Each row gives mean nearest-neighbour distance, electron affinity, minimum direct gap and surface energy for one of 7 films with (100) faces. The numbers were calculated with r2SCAN, using VASP.

| crystal | crystal structure | film | mean nearest-neighbour distance (Å) | electron affinity (eV) | minimum direct gap (eV) | surface energy (J/m²) |
|---|---|---|---|---|---|---|
| CdPb2S3(100) | Immm | 8.0 Å | 2.58 | 3.17 | 2.06 | 0.4 |
| TaNO(100) | P2_1/c | 9.8 Å | 1.98 | 5.09 | 1.99 | 1.5 |
| Mg5Te3Se2(100) | C2/m | 13.7 Å | 2.73 | 3.67 | 1.76 | 0.4 |
| Al2InSb3(100) | I-4m2 | 8.9 Å | 2.69 | 3.98 | 1.28 | 0.6 |
| CdSb2(100) | Pna2_1 | 22.7 Å | 2.81 | 3.56 | 1.03 | 0.3 |
| Ga5P4N(100) | Imm2 | 7.4 Å | 2.16 | 3.91 | 1.91 | 0.8 |
| Ga5As4P(100) | Imm2 | 4.0 Å | 2.35 | 3.57 | 1.97 | 0.6 |

The largest minimum direct gap in the table belongs to CdPb2S3(100), at 2.06 eV. The smallest belongs to CdSb2(100), at 1.03 eV. The minimum direct gap and the mean nearest-neighbour distance tend to move in opposite directions. Compare CdPb2S3(100) (minimum direct gap 2.06 eV, mean nearest-neighbour distance 2.58 Å) with Ga5P4N(100) (minimum direct gap 1.91 eV, mean nearest-neighbour distance 2.16 Å). Here the crystal with the larger minimum direct gap has the larger mean nearest-neighbour distance.